# Calculated formation energy and minimum direct gap for crystals of space group Pm that contain oxygen

This table holds formation energy and minimum direct gap of 11 crystals of space group Pm that contain oxygen, each computed with PBEsol using Quantum ESPRESSO 7.5.

```
crystal,formation energy (eV/atom),minimum direct gap (eV)
ZnBe3O4,-2.3963,3.67
Al2GaBiO6,-2.1864,2.70
Zr2HfPb3O9,-2.5786,2.83
HfGeSn2O8,-2.1248,2.15
MgSc2Ga2CdO8,-2.5017,2.55
MgSc2Al2CdO8,-2.9026,3.13
ZnGa2In2CdO8,-1.6445,0.88
MgSc2In2CdO8,-2.2954,1.81
Cs2S3N2O3,-0.5676,1.32
NaLiSc2Hf4O12,-3.3169,4.07
K2PNO6,-1.5895,3.11
```

In most cases a larger minimum direct gap comes with a lower formation energy. Not every pair follows this. For K2PNO6 the minimum direct gap is 3.11 eV, for MgSc2In2CdO8 it is 1.81 eV, yet the formation energy of K2PNO6, at -1.5895 eV/atom, is higher than the -2.2954 eV/atom of MgSc2In2CdO8. Replacing one element by the next one down its group raises the formation energy at every step: MgSc2Al2CdO8 -2.9026 eV/atom, MgSc2Ga2CdO8 -2.5017 eV/atom, MgSc2In2CdO8 -2.2954 eV/atom.